## Table of elastic constant C11 and Young's modulus for crystals that contain molybdenum

The table lists the calculated elastic constant C11 and Young's modulus of 10 crystals that contain molybdenum, obtained with PET-MAD-S 1.6+D3(BJ) in UPET 0.3.1.

| crystal | structure | C11 (GPa) | Young's modulus (GPa) |
|---|---|---|---|
| MoPBr | P6_3mc | 167.85 | 81.56 |
| W2Mo2TeSe7 | P3m1 | 165.82 | 66.56 |
| MoSeS | P-3m1 | 184.41 | 74.20 |
| WMoTe4 | P-6m2 | 119.22 | 52.45 |
| WMoO4 | P-3m1 | 483.61 | 145.62 |
| V2MoSiO10 | P-4 | 150.07 | 90.91 |
| Na2ZrMoO6 | R3 | 221.77 | 150.32 |
| WMoSe2S2 | P-6m2 | 221.21 | 106.29 |
| MoTeSe | P-6m2 | 140.44 | 69.68 |
| NaLiZrMoO6 | R3 | 169.73 | 129.43 |

WMoO4 has the highest elastic constant C11 in the table (483.61 GPa), and WMoTe4 has the lowest elastic constant C11 (119.22 GPa). Where the Young's modulus is higher, the elastic constant C11 is mostly higher as well. Against this tendency, V2MoSiO10 has a higher Young's modulus than MoSeS (90.91 GPa and 74.20 GPa) and still a lower elastic constant C11 (150.07 GPa and 184.41 GPa). For the 4 crystals that contain oxygen, the mean elastic constant C11 is 256.30 GPa, compared with 166.49 GPa for the rest.